Using SIESTA with WC, we computed mean nearest-neighbour distance, density of states near the Fermi level and density for 9 crystals of space group P6/mmm. The values follow.

```json
[
  {"crystal": "Ti", "mean nearest-neighbour distance (Å)": 2.67, "DOS within 0.2 eV of the Fermi level (states/eV per atom)": 0.965, "density (g/cm³)": 4.8},
  {"crystal": "Li2Zn", "mean nearest-neighbour distance (Å)": 2.54, "DOS within 0.2 eV of the Fermi level (states/eV per atom)": 0.374, "density (g/cm³)": 3.0},
  {"crystal": "Li2Ag", "mean nearest-neighbour distance (Å)": 2.63, "DOS within 0.2 eV of the Fermi level (states/eV per atom)": 0.361, "density (g/cm³)": 4.3},
  {"crystal": "CaZn5", "mean nearest-neighbour distance (Å)": 2.66, "DOS within 0.2 eV of the Fermi level (states/eV per atom)": 0.318, "density (g/cm³)": 6.1},
  {"crystal": "YZn5", "mean nearest-neighbour distance (Å)": 2.63, "DOS within 0.2 eV of the Fermi level (states/eV per atom)": 0.315, "density (g/cm³)": 7.2},
  {"crystal": "TiNbB4", "mean nearest-neighbour distance (Å)": 1.98, "DOS within 0.2 eV of the Fermi level (states/eV per atom)": 0.239, "density (g/cm³)": 5.8},
  {"crystal": "ZrNbB4", "mean nearest-neighbour distance (Å)": 2.03, "DOS within 0.2 eV of the Fermi level (states/eV per atom)": 0.229, "density (g/cm³)": 6.5},
  {"crystal": "HfNbB4", "mean nearest-neighbour distance (Å)": 2.02, "DOS within 0.2 eV of the Fermi level (states/eV per atom)": 0.226, "density (g/cm³)": 9.2},
  {"crystal": "ScNbB4", "mean nearest-neighbour distance (Å)": 2.01, "DOS within 0.2 eV of the Fermi level (states/eV per atom)": 0.157, "density (g/cm³)": 5.3}
]
```

Broadly, a crystal with a higher density of states near the Fermi level also has a larger mean nearest-neighbour distance. This does not hold for Li2Zn and CaZn5. Although Li2Zn has the higher density of states near the Fermi level (0.374 states/eV per atom against 0.318 states/eV per atom), its mean nearest-neighbour distance of 2.54 Å is smaller than the 2.66 Å of CaZn5. With 0.965 states/eV per atom, Ti tops the table in density of states near the Fermi level. At the bottom is ScNbB4, with 0.157 states/eV per atom.